**Maximum shift of a host atom, defect formation energy and outward shift of the neighbours of point defects in crystals that contain iodine**

I calculated maximum shift of a host atom, defect formation energy and outward shift of the neighbours for 11 point defects in crystals that contain iodine with MACE-MPA-0+D3(BJ), using MACE 0.3.16. The results are collected in the table below.

| crystal | crystal structure | defect | max. shift of a host atom (Å) | defect formation energy (eV) | mean outward shift of neighbours (Å) |
|---|---|---|---|---|---|
| LiAuI4 | P2_1/c | Li-on-Au antisite, cell of 24 atoms | 0.9 | -1.614 | 0.045 |
| MgI2O6 | P3 | O vacancy (next to 1 I and 1 Mg), cell of 26 atoms | 0.3 | 2.119 | 0.063 |
| Sb2SeSI2 | Pmn2_1 | Sb vacancy (5-fold site), cell of 23 atoms | 2.2 | 2.413 | -0.526 |
| Sn2I3Br | P3m1 | I-on-Br antisite, cell of 24 atoms | 0.1 | 0.283 | 0.080 |
| BiI | C2/m | I-on-Bi antisite (3-fold site), cell of 24 atoms | 0.5 | 0.879 | 0.267 |
| ZrI2Cl2 | P2/c | I vacancy, cell of 29 atoms | 0.7 | 2.191 | 0.649 |
| CsRbSnI6 | F-43m | Rb vacancy, cell of 35 atoms | 0.1 | 3.617 | 0.067 |
| Sr4SiIBr3 | P-43m | Sr vacancy, cell of 35 atoms | 2.3 | 0.867 | 0.852 |
| Cd2I3Cl | R-3m | Cl-on-I antisite, cell of 24 atoms | 0.1 | -0.520 | -0.042 |
| ZnI2O6 | P3 | I vacancy (site 2 of 2), cell of 26 atoms | 0.9 | 6.252 | 0.430 |
| BiSI | Pnma | Bi vacancy, cell of 23 atoms | 1.9 | 2.832 | -0.871 |

The largest value of outward shift of the neighbours in this set, 0.852 Å, is that of the Sr vacancy in Sr4SiIBr3. The smallest, -0.871 Å, is that of the Bi vacancy in BiSI. I see no clear relation between the maximum shift of a host atom and the outward shift of the neighbours in this table.